Comparing density and volume per atom across crystals of four elements

We calculated the density and volume per atom of 10 crystals of four elements with PET-OMat-S. The calculations were run in UPET 0.3.1. The results are in the table. We did not calculate the mean atomic mass. It comes directly from the formula of each crystal.

| crystal | structure | density (g/cm³) | volume per atom (Å³) | mean atomic mass (u) |
|---|---|---|---|---|
| La2CdP2Te | P-6m2 | 4.612 | 34.789 | 97 |
| In4SbAsP2 | P1 | 5.027 | 29.645 | 90 |
| YBi2IO4 | P4/mmm | 7.657 | 18.916 | 87 |
| La2Zn6Si3Pb | P-6m2 | 6.630 | 20.067 | 80 |
| TaNi3Si3Ge | Pm | 7.848 | 13.592 | 64 |
| IrRuW2O10 | Cm | 7.208 | 13.509 | 59 |
| Zr2HfSnO8 | Pmm2 | 7.236 | 11.621 | 51 |
| Ta2MnFeO8 | Cm | 6.291 | 13.212 | 50 |
| VGaSb4O10 | Cm | 5.154 | 15.459 | 48 |
| NbRuMo2O10 | P4mm | 4.634 | 13.970 | 39 |

In most cases, a larger volume per atom goes with a higher mean atomic mass. There may be exceptions. Compare VGaSb4O10 with IrRuW2O10. The volume per atom is larger for VGaSb4O10 (15.459 Å³) than for IrRuW2O10 (13.509 Å³). But the mean atomic mass of VGaSb4O10 (48 u) is lower than that of IrRuW2O10 (59 u). The same happens with NbRuMo2O10 and Zr2HfSnO8. NbRuMo2O10 has a larger volume per atom than Zr2HfSnO8, 13.970 Å³ compared with 11.621 Å³. Its mean atomic mass is lower, though: 39 u compared with 51 u. Taking only the 6 crystals that contain oxygen, the mean volume per atom is 14.448 Å³. Taking all the others, it is 24.523 Å³. In the table, the volume per atom ranges from 11.621 Å³ for Zr2HfSnO8 to 34.789 Å³ for La2CdP2Te. So La2CdP2Te has the largest volume per atom and Zr2HfSnO8 the smallest volume per atom.